The table lists volume per atom and density for 19 crystals that contain gallium. All values were calculated with SevenNet-0+D3(BJ) in SevenNet.

```
crystal           volume per atom (Å³)  density (g/cm³)
GaS (P6_3mc)                      21.5              3.9
GaAl3N4 (I-42m)                   10.7              4.0
GaAl3N4 (C2/m)                    10.0              4.3
Al5Ga3N8 (P1)                     10.8              4.4
BaAlGaO4 (P6_3)                   15.6              4.5
Ga2SeS (P3m1)                     23.0              4.5
GaInSeS (P-6m2)                   25.8              4.8
Ga3AlAs4 (P-43m)                  22.9              4.9
SrGaGeH (P3m1)                    18.7              5.1
Ga4TeSe3 (P3m1)                   25.9              5.2
Ga3InAs4 (P-43m)                  24.2              5.3
GaInAs2 (P-4m2)                   25.6              5.4
Ga2SbAs (Pmc2_1)                  25.6              5.5
GaInTeSe (P-6m2)                  29.5              5.5
GdAl2GaO6 (Cm)                    11.4              5.5
TaNbGa2O8 (Cm)                    12.7              5.9
Ga2CdO4 (spinel)                  11.7              6.4
YGa3N4 (Pm-3m)                    11.2              6.6
GaIn3O6 (R-3)                     12.2              6.9
```

- Density ranges from 3.9 g/cm³ for GaS to 6.9 g/cm³ for GaIn3O6.
- There is no clear link between volume per atom and density here.
- Density in g/cm³ equals 1.6605 times the mean atomic mass in u, divided by the volume per atom in Å³.
- The 3 crystals that contain sulfur have a mean density of 4.4 g/cm³. The others have a mean density of 5.3 g/cm³.